## Crystals of four elements: minimum direct gap and formation energy

In this section I turn to 13 crystals of four elements. Their minimum direct gap and formation energy, as listed below, come from calculations with rSCAN that I carried out in VASP.

| crystal | structure | minimum direct gap (eV) | formation energy (eV/atom) |
|---|---|---|---|
| Ta3NbN4O4 | Cm | 2.52 | -2.0837 |
| TaPbNO2 | P4/mmm | 0.87 | -1.7748 |
| Hf2SnPb3O9 | Amm2 | 3.37 | -2.4580 |
| YSc3In2N6 | Amm2 | 1.28 | -1.3667 |
| BaSrTi2O6 | Fm-3m | 2.17 | -3.4564 |
| TiSnPb2O6 | P4/mmm | 2.15 | -2.1124 |
| ScTa2AlO8 | P2 | 4.30 | -3.3737 |
| LaScTa2O8 | P2 | 4.57 | -3.5009 |
| BaSrTi2O6 | R3m | 2.41 | -3.4574 |
| BaSrHf2O6 | Amm2 | 4.53 | -3.7454 |
| Ca2ScNbO6 | P4/mmm | 1.67 | -3.2265 |
| HfTiPb2O6 | Pmm2 | 2.64 | -2.7445 |
| NbPbNO2 | P4/mmm | 0.36 | -1.6512 |

Looking down the table, I see that the crystals with a higher formation energy mostly show a smaller minimum direct gap. A counterexample: Ta3NbN4O4 (formation energy -2.0837 eV/atom, minimum direct gap 2.52 eV) and Ca2ScNbO6 (formation energy -3.2265 eV/atom, minimum direct gap 1.67 eV). The formation energy of Ta3NbN4O4 is higher, yet its minimum direct gap is larger.

Likewise, Hf2SnPb3O9 has a higher formation energy than BaSrTi2O6 (Fm-3m), at -2.4580 eV/atom against -3.4564 eV/atom, while its minimum direct gap of 3.37 eV is nonetheless larger than the value of 2.17 eV for BaSrTi2O6 (Fm-3m). I find BaSrTi2O6 (Fm-3m) and LaScTa2O8 almost equal in formation energy (-3.4564 eV/atom and -3.5009 eV/atom), yet far apart in minimum direct gap (2.17 eV and 4.57 eV).